# Point defects in crystals that contain tellurium compared by maximum gap near the Fermi level and maximum shift of a host atom

Calculated values of maximum gap near the Fermi level and maximum shift of a host atom are tabulated for 9 point defects in crystals that contain tellurium. The method is PBEsol and the program Quantum ESPRESSO.

| crystal | crystal structure | defect | max. gap near the Fermi level (eV) | max. shift of a host atom (Å) |
|---|---|---|---|---|
| Pb2TeSe | R-3m | Te interstitial, cell of 29 atoms | 0.253 | 1.525 |
| Pb3TeSe2 | P2/m | Se vacancy (site 3 of 3), cell of 23 atoms | 0.263 | 0.135 |
| Zn5Te4Se | Cm | Zn-on-Te antisite (site 4 of 4), cell of 30 atoms | 0.409 | 0.867 |
| Pb6Te2Se3S | Pm | Se-on-Pb antisite (site 2 of 6), cell of 24 atoms | 0.451 | 0.318 |
| MgCdTe2 | R3m | Cd-on-Te antisite (next to 3 Cd and 1 Mg), −2% biaxial strain in the (0001) plane, cell of 28 atoms | 0.748 | 0.808 |
| ZnCd2Te3 | I-4m2 | Te-on-Zn antisite, cell of 30 atoms | 0.828 | 0.495 |
| Cd2TeSe | R3m | Te vacancy, cell of 27 atoms | 0.846 | 0.791 |
| Zn2TeS | R3m | Te vacancy, cell of 27 atoms | 0.931 | 0.758 |
| MgZnCd3Te5 | Cm | Te interstitial, cell of 31 atoms | 0.975 | 1.421 |

The maximum gap near the Fermi level ranges from 0.253 eV for the Te interstitial in Pb2TeSe to 0.975 eV for the Te interstitial in MgZnCd3Te5. The maximum shift of a host atom and the maximum gap near the Fermi level appear unrelated for these crystals. The mean maximum gap near the Fermi level is 0.322 eV over the 3 crystals that contain lead and 0.789 eV over the remainder.